## Computed distance to the site's neighbours and change in volume per atom, point defects in crystals that contain oxygen

We calculate the distance to the site's neighbours and change in volume per atom of 12 point defects in crystals that contain oxygen with PBE, using the unnamed plane-wave code, and collect the results in the table below.

```
crystal     crystal structure                      defect  mean distance to neighbours (Å)  change in volume (%)
La6In2CO               P4/mmm                    3.33% Ba                            2.826                   0.7
TaWO4                 P-42_1m  Cl-doped, cell of 24 atoms                            2.422                   3.8
Mg3Zn2O5                 R-3m  Sb-doped, cell of 40 atoms                            2.281                   5.4
MgZn5O6                  P3m1   F-doped, cell of 36 atoms                            2.219                   1.8
Ba2TaAlO6              P4/mmm  Zn-doped, cell of 40 atoms                            2.196                   2.4
Mg2Zn3O5                 R-3m                    11.1% Cu                            2.178                   0.1
ZrO2                   P2_1/c                    12.5% Ta                            2.102                  -1.1
MgZn3Cd2O6                 Cm  In-doped, cell of 36 atoms                            2.093                   0.3
TiSn3O8                  C222                    11.1% Sb                            2.074                   0.9
GaBO3                    R-3c  Cd-doped, cell of 40 atoms                            2.048                   4.9
AlNi2O4              I4_1/amd  Fe-doped, cell of 28 atoms                            2.032                   1.0
MgZn4O5                   R3m                      25% Ga                            1.995                   2.7
```

The distance to the site's neighbours ranges from 1.995 Å for MgZn4O5 with 25% Ga to 2.826 Å for La6In2CO with 3.33% Ba. Sorting by distance to the site's neighbours does not bring the change in volume per atom values into any clear order.